The table contains 7 films that contain nickel together with their work function, maximum atomic spin moment and density of states near the Fermi level, which were calculated with vdW-DF in SIESTA 5.4.2. All crystals had first been relaxed with PBEsol, and these structures were then used for the calculations.

| crystal | crystal structure | film | work function (eV) | max. spin moment of an atom (μB) | DOS within 0.2 eV of the Fermi level (states/eV per atom) |
|---|---|---|---|---|---|
| Fe3Ni(111) | Cu3Au type | 8.0 Å | 4.739 | 2.71 | 1.143 |
| MnNi3(311) | Cu3Au type | 4.2 Å | 4.280 | 3.88 | 1.162 |
| CoNiRu(010) | P2_1/m | 3.8 Å | 4.064 | 1.46 | 1.731 |
| CoNi6(100) | C2/m | 5.0 Å | 4.282 | 1.67 | 1.472 |
| AlFeNi2(110) | – | 8 Å, Fe at the surface | 4.308 | 2.98 | 0.890 |
| Ni2Pd(001) | C2/c | 4.2 Å | 5.016 | 0.78 | 1.816 |
| CoNi2(0001) | CdI2 type | 12.0 Å | 4.594 | 1.69 | 1.269 |

At the top end, the density of states near the Fermi level of Ni2Pd(001) was 1.816 states/eV per atom. At the bottom end was AlFeNi2(110), with a density of states near the Fermi level of 0.890 states/eV per atom. I found that a larger maximum atomic spin moment usually went together with a lower density of states near the Fermi level. MnNi3(311) and Fe3Ni(111) went against this. With 3.88 μB, MnNi3(311) had a larger maximum atomic spin moment than Fe3Ni(111), which had 2.71 μB. Even so, the density of states near the Fermi level of MnNi3(311), 1.162 states/eV per atom, was higher than that of Fe3Ni(111), 1.143 states/eV per atom.